**Table of shear modulus and transverse speed of sound for crystals that contain gold**

This log entry collects the shear modulus and transverse speed of sound of 21 crystals that contain gold, calculated at the MACE-MPA-0 level in MACE.

```
crystal        structure  shear modulus (GPa)  transverse speed of sound (km/s)
RbAu3Se2           P-3m1                    4                              0.71
In8AgAu             C222                    5                              0.78
In4Au               Ccce                    7                              0.90
Al12Ag3Au          Im-3m                    9                              1.28
AuPdSn6Bi2            C2                   10                              1.04
AuPtSn6Bi2            C2                   12                              1.11
AgAu3Sn4            Pmma                   13                              1.14
In2Ag8AuSb          Amm2                   16                              1.26
Cu3Au5Sn8           C2/m                   19                              1.38
BaAuBi          P6_3/mmc                   19                              1.47
InCuAgAu            Pmm2                   19                              1.31
In2NiCu2Au          P3m1                   23                              1.46
LaYAu2O4           P-6m2                   28                              1.89
In4CoAu             R-3m                   28                              1.77
CeAuBiSb            Pmm2                   30                              1.68
GdAuSn      half-Heusler                   36                              1.90
AuPd              P4/mmm                   38                              1.58
AuPt              P4/mmm                   39                              1.42
GaAuO2              R-3m                   48                              2.22
AgAuRh2             P2/m                   62                              2.15
Ti2CoAuGe2        Pmn2_1                   62                              2.64
```

Sorting by shear modulus roughly sorts by transverse speed of sound as well, with a higher shear modulus usually meaning a higher transverse speed of sound. Not every pair follows the tendency. The shear modulus of AuPt is higher than that of LaYAu2O4 (39 GPa versus 28 GPa), while its transverse speed of sound of 1.42 km/s is lower than the 1.89 km/s of LaYAu2O4.